**Calculated Debye temperature and volume per atom for crystals that contain phosphorus**

Here we look at 12 crystals that contain phosphorus. Their Debye temperature and volume per atom were calculated with r2SCAN+D3(BJ) in GPAW and are given in the table.

\begin{tabular}{lrr}
\hline
crystal & elastic Debye temperature (K) & volume per atom (Å³) \\
\hline
AlGa2P3 (I-4m2) & 477 & 20.321 \\
LiPSe2 (C2/m) & 248 & 20.831 \\
NaSnP (P6\_3mc) & 282 & 24.892 \\
AlGaInP3 (P3m1) & 409 & 21.911 \\
LiPSe2 (Cc) & 256 & 20.955 \\
BP (wurtzite) & 1107 & 11.552 \\
AlGaSbP (Pmm2) & 358 & 24.189 \\
Li3P (Fm-3m) & 716 & 12.681 \\
BP (zinc blende) & 1106 & 11.549 \\
GaIn3Sb2P2 (Amm2) & 255 & 28.192 \\
Al3BAs2P2 (P3m1) & 498 & 19.280 \\
GaIn3P4 (Amm2) & 331 & 24.007 \\
\hline
\end{tabular}

The volume per atom spans from 11.549 Å³ for BP (zinc blende) to 28.192 Å³ for GaIn3Sb2P2. On the whole, the Debye temperature goes down as the volume per atom goes up: where the volume per atom is larger, the Debye temperature tends to be lower. The tendency does not hold everywhere. Compare AlGaSbP and LiPSe2 (C2/m): the volume per atom is 24.189 Å³ for AlGaSbP and 20.831 Å³ for LiPSe2 (C2/m), while the Debye temperature is 358 K for AlGaSbP and 248 K for LiPSe2 (C2/m), so the Debye temperature of AlGaSbP is higher. The 3 crystals that contain boron have a mean volume per atom of 14.127 Å³, the others one of 21.998 Å³.